Listed here are 14 crystals that contain copper with their densities. These are calculated values, obtained with optPBE-vdW in VASP 6.6.1, not measurements. The mean atomic mass listed here follows from the formula alone and is not an output of the calculations.

| crystal | structure | mean atomic mass (u) | density (g/cm³) |
|---|---|---|---|
| CuCSN | P6_3mc | 30.4 | 2.849 |
| BaAl3Cu | I4mm | 56.4 | 4.171 |
| CuInS2 | I-42d | 60.6 | 4.535 |
| AlCuO2 | R-3m | 30.6 | 4.933 |
| Cu2HgGeS4 | I-42m | 66.1 | 5.243 |
| Cu2SiTe3 | Imm2 | 89.7 | 5.455 |
| InCuTe2 | I-42d | 108.4 | 5.661 |
| Cu2GeTe3 | Imm2 | 97.1 | 5.715 |
| InCuO2 | R-3m | 52.6 | 6.085 |
| BaCuSn3 | I4mm | 111.4 | 6.617 |
| TiNbCu | P4/nmm | 68.1 | 7.156 |
| TiTaCu | P4/nmm | 97.5 | 10.192 |
| TiCuW | P4/nmm | 98.4 | 10.920 |
| Cu3Ag3Pt | Cmcm | 101.3 | 11.067 |

Among these crystals the density is highest for Cu3Ag3Pt and lowest for CuCSN, with values of 11.067 g/cm³ and 2.849 g/cm³. The density and the mean atomic mass tend to go together here. Where the density is higher, the mean atomic mass is mostly higher as well.

Compare TiNbCu with InCuTe2: the density of TiNbCu is higher (7.156 g/cm³ against 5.661 g/cm³), while its mean atomic mass is lower (68.1 u against 108.4 u). This runs against the tendency. InCuTe2 is less dense than TiNbCu even though its atoms are heavier. The reason is that they take up more room, 31.8 Å³ per atom against 15.8 Å³, and density is the mean atomic mass divided by the volume per atom. Averaged over the 3 crystals that contain titanium, the density is 9.423 g/cm³, compared with 5.666 g/cm³ for the rest.